The table below gives the shear modulus and elastic constant C13 of 13 crystals of four elements, all calculated with PET-OMat-S+D3(BJ) in UPET 0.3.1.

| crystal | structure | shear modulus (GPa) | C13 (GPa) |
|---|---|---|---|
| Na2SnTeO6 | R-3 | 70.6 | 82.17 |
| YSc2AlN4 | P4/mmm | 143.0 | 100.71 |
| TlAgHg2Te4 | I-42m | 12.5 | 33.74 |
| Ga2CdGeAs4 | I-42m | 30.0 | 47.67 |
| Ga7InTe3Se5 | P3m1 | 16.6 | 11.01 |
| GaTlSeS | P-6m2 | 14.3 | 13.50 |
| Al3Ga3As5P | P3m1 | 41.2 | 36.00 |
| Sc4Al2GaN7 | R3m | 133.4 | 100.33 |
| Sc2Al2InN5 | R-3m | 146.4 | 83.51 |
| YGa2InN4 | I-4 | 50.5 | 121.16 |
| GaIn2As2P | I-4m2 | 28.5 | 49.16 |
| ScCd2CuS4 | I-42m | 13.1 | 62.93 |
| Zn6Te2Se3S | P3m1 | 24.1 | 32.45 |

Crystals with a higher elastic constant C13 tend to have a higher shear modulus as well, although the relation is not strict. One exception is TlAgHg2Te4: its elastic constant C13 of 33.74 GPa is higher than the 11.01 GPa of Ga7InTe3Se5, but its shear modulus, 12.5 GPa, is lower than that of Ga7InTe3Se5, 16.6 GPa. Splitting the table gives a mean shear modulus of 118.3 GPa for the 4 crystals that contain nitrogen and of 27.9 GPa for all others. With an elastic constant C13 of 82.17 GPa, Na2SnTeO6 nearly matches Sc2Al2InN5 (83.51 GPa). Its shear modulus of 70.6 GPa, however, is clearly different from the 146.4 GPa of Sc2Al2InN5. Of the crystals listed, Sc2Al2InN5 has the highest shear modulus, at 146.4 GPa, and TlAgHg2Te4 the lowest, at 12.5 GPa.